**Crystals of space group P3m1, calculated minimum direct gaps**

We calculated minimum direct gaps for 9 crystals of space group P3m1 with LDA, using CP2K. The table gives the results. All structures had been relaxed with rev-vdW-DF2 before these calculations. Mean atomic masses are taken from the formulas, not from the calculations.

| crystal | mean atomic mass (u) | minimum direct gap (eV) |
|---|---|---|
| ScAl2BN4 | 20.72 | 0.996 |
| ScBN2 | 20.95 | 2.253 |
| ScGe2SbS5 | 52.48 | 0.783 |
| Mo2TeSeS2 | 77.10 | 0.950 |
| ScGe2SbSe5 | 78.54 | 0.629 |
| CdGeSb2Se5 | 91.49 | 0.162 |
| MoTeSe | 100.84 | 0.302 |
| GeBi2Sb2Te7 | 135.61 | 0.228 |
| GeBi3SbTe7 | 142.88 | 0.293 |

Crystals with a higher mean atomic mass mostly have a smaller minimum direct gap. GeBi3SbTe7 departs from this. Its mean atomic mass is higher than that of CdGeSb2Se5 (142.88 u against 91.49 u), yet its minimum direct gap is larger (0.293 eV against 0.162 eV). The minimum direct gap is largest for ScBN2, at 2.253 eV, and smallest for CdGeSb2Se5, at 0.162 eV. For ScAl2BN4 and ScBN2, the mean atomic mass is nearly equal (20.72 u, 20.95 u), whereas the minimum direct gap is clearly not (0.996 eV, 2.253 eV). Averaged over the 4 crystals that contain scandium, the minimum direct gap is 1.165 eV. For the rest it is 0.387 eV. The calculations do not establish that these crystals can all be made. Some have never existed outside of paper.